## Results for point defects in crystals that contain nitrogen: distance to the site's neighbours, change in volume per atom and substitution energy

Listed are 10 point defects in crystals that contain nitrogen with their distance to the site's neighbours, change in volume per atom and substitution energy, each calculated with PET-OMAD-S in UPET 0.3.1.

```
crystal	crystal structure	defect	mean distance to neighbours (Å)	change in volume (%)	substitution energy (eV)
B3AsN2	P3m1	S-doped, cell of 24 atoms	1.90	-1.85	-1.56
Zr2InN	P6_3/mmc	Ge-doped, cell of 32 atoms	3.13	-1.20	-0.20
Zr5C2N3	R-3m	Cl-doped, cell of 40 atoms	2.49	1.83	1.44
ScAlN2	C2/m	Si-doped, cell of 24 atoms	2.05	0.21	1.47
Hf2NbN3	P-3m1	W-doped, cell of 24 atoms	2.21	-0.55	2.52
ZrHfN2	R-3m	Mo-doped, cell of 28 atoms	2.29	-1.05	3.46
TaN	WC type	Sb-doped, cell of 36 atoms	2.38	1.59	5.28
Hf2TiCN2	I4mm	Sn-doped, cell of 30 atoms	2.26	1.99	5.61
TaNbCN	P3m1	Pb-doped, cell of 36 atoms	2.41	2.65	7.18
TiTaCN	R3m	Bi-doped, cell of 52 atoms	2.32	2.54	8.44
```

The substitution energy of Bi-doped TiTaCN, 8.44 eV, is the highest in the table, and that of S-doped B3AsN2, -1.56 eV, is the lowest. Where the change in volume per atom is larger, the substitution energy is mostly higher too. An exception is Cl-doped Zr5C2N3: its change in volume per atom is larger than that of Mo-doped ZrHfN2 (1.83 % against -1.05 %), yet its substitution energy is lower (1.44 eV against 3.46 eV). The 3 crystals that contain tantalum have a mean substitution energy of 6.97 eV, the others one of 1.82 eV. Defect energies are given for neutral defects, with atoms exchanged with the pure elements.